Listed below are 9 films that contain mercury with their density of states near the Fermi level, band gap, work function and surface energy. All values were computed with PBE using Quantum ESPRESSO.

```json
[
  {"crystal": "HgPd2Pt(010)", "crystal structure": "C2/m", "film": "4.4 Å", "DOS within 0.2 eV of the Fermi level (states/eV per atom)": 1.4, "band gap (eV)": 0.00, "work function (eV)": 4.8, "surface energy (J/m²)": 1.27},
  {"crystal": "LiMgHgPd(110)", "crystal structure": "F-43m", "film": "9.2 Å", "DOS within 0.2 eV of the Fermi level (states/eV per atom)": 0.5, "band gap (eV)": 0.00, "work function (eV)": 4.0, "surface energy (J/m²)": 0.83},
  {"crystal": "InHg(11-20)", "crystal structure": "R-3m", "film": "9.3 Å", "DOS within 0.2 eV of the Fermi level (states/eV per atom)": 0.4, "band gap (eV)": 0.00, "work function (eV)": 3.9, "surface energy (J/m²)": 0.25},
  {"crystal": "CdHg(11-20)", "crystal structure": "R-3m", "film": "3.5 Å", "DOS within 0.2 eV of the Fermi level (states/eV per atom)": 0.5, "band gap (eV)": 0.00, "work function (eV)": 3.8, "surface energy (J/m²)": 0.30},
  {"crystal": "SrAg2Hg(001)", "crystal structure": "Cmcm", "film": "15.1 Å", "DOS within 0.2 eV of the Fermi level (states/eV per atom)": 0.4, "band gap (eV)": 0.00, "work function (eV)": 3.7, "surface energy (J/m²)": 0.62},
  {"crystal": "LaMgHg2(110)", "crystal structure": "Heusler", "film": "5.3 Å", "DOS within 0.2 eV of the Fermi level (states/eV per atom)": 0.8, "band gap (eV)": 0.00, "work function (eV)": 3.6, "surface energy (J/m²)": 0.72},
  {"crystal": "Li3Hg(110)", "crystal structure": "Fm-3m", "film": "9.2 Å", "DOS within 0.2 eV of the Fermi level (states/eV per atom)": 0.5, "band gap (eV)": 0.00, "work function (eV)": 3.3, "surface energy (J/m²)": 0.58},
  {"crystal": "LaHg(110)", "crystal structure": "CsCl type", "film": "5.5 Å", "DOS within 0.2 eV of the Fermi level (states/eV per atom)": 1.6, "band gap (eV)": 0.00, "work function (eV)": 3.0, "surface energy (J/m²)": 0.72},
  {"crystal": "NaHg(001)", "crystal structure": "Cmcm", "film": "8.0 Å", "DOS within 0.2 eV of the Fermi level (states/eV per atom)": 0.4, "band gap (eV)": 0.00, "work function (eV)": 2.9, "surface energy (J/m²)": 0.26}
]
```

The surface energy ranges from 0.25 J/m² for InHg(11-20) to 1.27 J/m² for HgPd2Pt(010). A higher surface energy mostly goes with a higher density of states near the Fermi level in these crystals. The trend does not hold for SrAg2Hg(001) relative to CdHg(11-20): surface energy 0.62 J/m² against 0.30 J/m², density of states near the Fermi level 0.4 states/eV per atom against 0.5 states/eV per atom. The crystal with the higher surface energy thus has the lower density of states near the Fermi level.